Calculations with SCAN in GPAW gave the band gaps of 10 crystals of four elements, which are collected in this table. The crystal structures had been relaxed with PBEsol before these calculations. The mean atomic mass in the table was not a result of the calculations but followed from the formula.

```
crystal,structure,mean atomic mass (u),band gap (eV)
ScAlCu2O4,P-3m1,32.9,2.23
TiSiGeC,P3m1,40.1,0.00
Si5Ge3SnC3,P3m1,42.8,0.00
LuAlGa2O6,R3,43.7,3.78
Cu2ZnSnS4,I-42m,54.9,0.27
Ba2NbSnO6,P4/mmm,58.2,0.00
Zr3Ti3Al2Ni,Amm2,58.9,0.00
Ba6SiGeO10,I-42m,60.3,3.81
SrGaSnH,P3m1,69.3,0.58
Hf3Ti3Al2Ni,Amm2,88.0,0.00
```

The mean atomic masses did not follow the band gaps in any clear way. Splitting the table into the 4 crystals that contain oxygen and the rest gave mean band gaps of 2.46 eV and 0.14 eV.